The table lists change in volume per atom and distance to the site's neighbours for 8 antimony-doped crystals, calculated at the AM05 level with VASP.

| crystal | crystal structure | defect | change in volume (%) | mean distance to neighbours (Å) |
|---|---|---|---|---|
| Li3Bi | Fm-3m | Sb-doped, cell of 32 atoms | -1.0 | 2.860 |
| LaSn3 | Cu3Au type | Sb-doped, cell of 32 atoms | 0.0 | 3.353 |
| Si3Ge4Sn | Amm2 | Sb-doped, −2% biaxial strain in the (001) plane, cell of 32 atoms | 0.4 | 2.615 |
| Ge | P6_3/mmc | Sb-doped, cell of 32 atoms | 2.2 | 2.649 |
| TiTa2Si2 | P4/mbm | Sb-doped, cell of 30 atoms | 2.2 | 2.705 |
| Si4Ge7Sn | P3m1 | Sb-doped, cell of 36 atoms | 2.3 | 2.663 |
| SiGe2 | C2/m | Sb-doped, cell of 24 atoms | 2.4 | 2.626 |
| Si2Ge3C | P3m1 | Sb-doped, cell of 24 atoms | 3.0 | 2.553 |

The distances to the site's neighbours span 2.553 Å (Sb-doped Si2Ge3C) to 3.353 Å (Sb-doped LaSn3). In general, the change in volume per atom is smaller where the distance to the site's neighbours is larger. Compare Sb-doped Si4Ge7Sn with Sb-doped Si3Ge4Sn: the distance to the site's neighbours is 2.663 Å against 2.615 Å, while the change in volume per atom is 2.3 % against 0.4 %, so the change in volume per atom of Sb-doped Si4Ge7Sn is larger despite its larger distance to the site's neighbours. A close distance to the site's neighbours, 2.615 Å against 2.626 Å, does not give Sb-doped Si3Ge4Sn and Sb-doped SiGe2 a close change in volume per atom, which is 0.4 % against 2.4 %. Averaged over the 5 crystals that contain germanium, the distance to the site's neighbours is 2.621 Å, compared with 2.973 Å for the rest.